This entry recorded the mean nearest-neighbour distance, work function and band gap of 7 films with (11-20) faces. All values were calculated at the PBE level with Quantum ESPRESSO.

```
crystal         crystal structure   film  mean nearest-neighbour distance (Å)  work function (eV)  band gap (eV)
MgPb3(11-20)                P-6m2  7.0 Å                               3.1646                3.58           0.00
Pb3Se2S(11-20)              P-3m1  6.5 Å                               2.8952                4.32           0.00
NbAl(11-20)               WC type  5.9 Å                               2.7499                3.94           0.00
CuPt(11-20)                  R-3m  4.1 Å                               2.5934                4.93           0.00
NiPd(11-20)                  R-3m  5.4 Å                               2.5005                4.70           0.00
CoTe(11-20)             NiAs type  5.9 Å                               2.5002                4.64           0.00
InBP2(11-20)                 P3m1  5.5 Å                               2.0970                4.93           0.00
```

A larger work function mostly went together with a smaller mean nearest-neighbour distance. The tendency did not hold for CuPt(11-20) and CoTe(11-20). With a larger work function (4.93 eV against 4.64 eV), CuPt(11-20) nevertheless had the larger mean nearest-neighbour distance of the two (2.5934 Å against 2.5002 Å). No crystal in the table exceeded MgPb3(11-20) in mean nearest-neighbour distance, which came to 3.1646 Å, and none fell below InBP2(11-20), at 2.0970 Å.